## Crystals of space group Cm with their calculated maximum atomic spin moment and band gap on the k-point mesh

This table gives calculated maximum atomic spin moment and band gap on the k-point mesh for 15 crystals of space group Cm. The method is r2SCAN, and the calculations were done in VASP. The crystal structures were relaxed beforehand with PBE+U. Zero stands for any gap under 0.1 eV. The mean atomic mass is taken from the formula of each crystal. It is not a result of the calculations.

| crystal | max. spin moment of an atom (μB) | gap on the k-point mesh (eV) | mean atomic mass (u) |
|---|---|---|---|
| CsCoSn3O8 | 3.07 | 0.49 | 52.0 |
| VAg4F7 | 1.87 | 0.00 | 51.3 |
| Cs2Co2As2O7 | 2.86 | 0.76 | 49.7 |
| CrAgMo3O8 | 3.02 | 0.00 | 44.3 |
| KCrSn3O8 | 2.90 | 1.21 | 44.2 |
| Rb2Fe2Ge2O7 | 3.68 | 0.00 | 41.5 |
| Zn4FeCo3O8 | 3.63 | 0.00 | 38.9 |
| ZnFe5O8 | 4.02 | 0.00 | 33.8 |
| Ti3FeAgO8 | 4.05 | 1.81 | 33.5 |
| Li4Mn5Sb3O16 | 4.52 | 0.00 | 33.0 |
| Cr3Fe2CoO8 | 3.89 | 0.00 | 32.5 |
| V3AlAgO8 | 1.19 | 0.00 | 32.0 |
| Na7Ni5AgO10 | 1.03 | 0.00 | 31.4 |
| NaV11O17 | 1.86 | 0.10 | 29.5 |
| Mg8FeCoO10 | 3.59 | 0.00 | 23.5 |

The band gap on the k-point mesh and the maximum atomic spin moment show no clear relation in this table. The maximum atomic spin moment is largest for Li4Mn5Sb3O16, at 4.52 μB, and smallest for Na7Ni5AgO10, at 1.03 μB. The 3 crystals that contain vanadium have a mean maximum atomic spin moment of 1.64 μB. For the others, the mean is 3.35 μB.